Calculated density and volume per atom of crystals that contain oxygen

Listed below are the density and volume per atom of 16 crystals that contain oxygen. The numbers come from calculations with PET-OMat-S+D3(BJ) as the method and UPET as the code. The mean atomic mass in the table is not a calculated result but follows directly from the formula.

```
crystal             mean atomic mass (u)  density (g/cm³)  volume per atom (Å³)
CuScO2 (P-6m2)                        35             4.81                 12.13
Li7SbO6 (R3)                          19             3.48                  9.08
ScGa3O6 (Cm)                          35             5.11                 11.37
Na2PtO6 (R-3)                         37             5.45                 11.42
TiO2 (Pbcn)                           27             4.28                 10.32
LiIO3 (P6_3)                          36             4.67                 12.93
AlHO2 (Pmn2_1)                        15             3.50                  7.11
Zr3SiO8 (P2/m)                        36             5.11                 11.64
MgHf2ZnO6 (R3)                        54             7.83                 11.51
Ir2Pb2O7 (Fd-3m)                      83            10.91                 12.60
Al2O3 (R-3c)                          20             3.94                  8.59
PbO2 (Pbcn)                           80             9.42                 14.06
Al6Cd4SO12 (I-43m)                    36             3.96                 15.25
LiTaO3 (Cmcm)                         47             5.62                 13.93
Ga2SnO4 (Ama2)                        46             5.07                 15.07
PbTiO3 (R3m)                          61             8.02                 12.55
```

The volume per atom spans from 7.11 Å³ for AlHO2 to 15.25 Å³ for Al6Cd4SO12. As a rule, where the volume per atom is larger, the mean atomic mass is higher too. The tendency does not hold for Al6Cd4SO12 compared with PbTiO3. With 15.25 Å³ its volume per atom is larger than the 12.55 Å³ of PbTiO3, while its mean atomic mass of 36 u is lower than 61 u. With a volume per atom of 14.06 Å³ for PbO2 and 13.93 Å³ for LiTaO3, the two crystals are almost alike in this respect, yet their mean atomic mass differs markedly, 80 u compared with 47 u.